Calculated ionisation energy, band gap and electron affinity for films that contain aluminium

This table gathers the ionisation energy, band gap and electron affinity of 11 films that contain aluminium, all computed at the rSCAN level with GPAW. All structures entered the calculations already relaxed, the relaxation having been done with PBEsol.

| crystal | crystal structure | film | ionisation energy (eV) | band gap (eV) | electron affinity (eV) |
|---|---|---|---|---|---|
| AlWN2(11-20) | P3m1 | 5.9 Å | 3.926 | 0.45 | 3.476 |
| Al4AsP3(010) | Cm | 5.9 Å | 5.779 | 0.55 | 5.225 |
| GaAlN2(11-20) | R-3m | 8.8 Å | 4.925 | 0.74 | 4.184 |
| Al2GaAsP2(010) | Imm2 | 17.6 Å | 5.617 | 1.26 | 4.361 |
| AlP(110) | zinc blende | 9.7 Å | 6.050 | 1.30 | 4.754 |
| AlGaInP3(11-20) | P3m1 | 7.9 Å | 5.769 | 1.61 | 4.155 |
| AlGa3SbAs3(010) | Cm | 4.1 Å | 5.489 | 1.78 | 3.712 |
| AlGa2AsP2(11-20) | P3m1 | 3.9 Å | 5.924 | 2.16 | 3.761 |
| Al2O3(001) | C2/m | 10.9 Å | 6.979 | 3.45 | 3.530 |
| AlGaO3(100) | C2/m | 11.7 Å | 7.247 | 3.87 | 3.374 |
| LiAlO2(001) | P4_12_12 | 9.4 Å | 6.685 | 4.49 | 2.197 |

The spread in ionisation energy is bounded by AlWN2(11-20), at 3.926 eV, and AlGaO3(100), at 7.247 eV. As a rule, though not without exceptions, the ionisation energy rises with the band gap. The trend fails for AlGa3SbAs3(010) against Al4AsP3(010): AlGa3SbAs3(010) leads in band gap (1.78 eV against 0.55 eV), but its ionisation energy is lower (5.489 eV against 5.779 eV). A mean ionisation energy of 6.970 eV is found for the 3 entries that contain oxygen, compared with 5.435 eV for the rest.